### Properties of crystals of space group P3m1: volume per atom, bulk modulus and elastic constant C44

In the following table, 15 crystals of space group P3m1 are compared by their volume per atom, bulk modulus and elastic constant C44, as calculated with PBE+D3(BJ) in VASP.

| crystal | volume per atom (Å³) | bulk modulus (GPa) | C44 (GPa) |
|---|---|---|---|
| LaInTe3 | 37.05 | 31.36 | 12.1 |
| In4SeS3 | 27.12 | 29.21 | 9.6 |
| TiTeSe | 22.97 | 39.26 | 22.1 |
| TiPtSe3S | 20.15 | 49.98 | 23.7 |
| Ga3InSe2S2 | 24.18 | 31.54 | 9.7 |
| W2SeS3 | 17.99 | 64.03 | 22.5 |
| Sb2Te2ICl | 32.82 | 24.06 | 12.3 |
| GeSn3Se4S4 | 23.22 | 36.18 | 10.5 |
| Hf2Se3S | 23.52 | 37.79 | 13.5 |
| Ga4Te3S | 27.78 | 29.41 | 10.2 |
| HfAsI | 27.26 | 32.16 | 14.9 |
| PtPBr | 21.00 | 35.85 | 8.0 |
| ZrHfSe3S | 23.63 | 37.34 | 14.1 |
| GaIn3TeSe3 | 29.45 | 26.20 | 8.7 |
| W2Mo2SeS7 | 17.63 | 63.46 | 21.7 |

A higher bulk modulus tends to go with a smaller volume per atom, although the relation is not strict. Compared with PtPBr, Hf2Se3S has a higher bulk modulus (37.79 GPa versus 35.85 GPa) but a larger volume per atom (23.52 Å³ versus 21.00 Å³), contrary to the general pattern. A mean bulk modulus of 30.06 GPa is found for the 5 crystals that contain tellurium, against 41.75 GPa for all others in the table.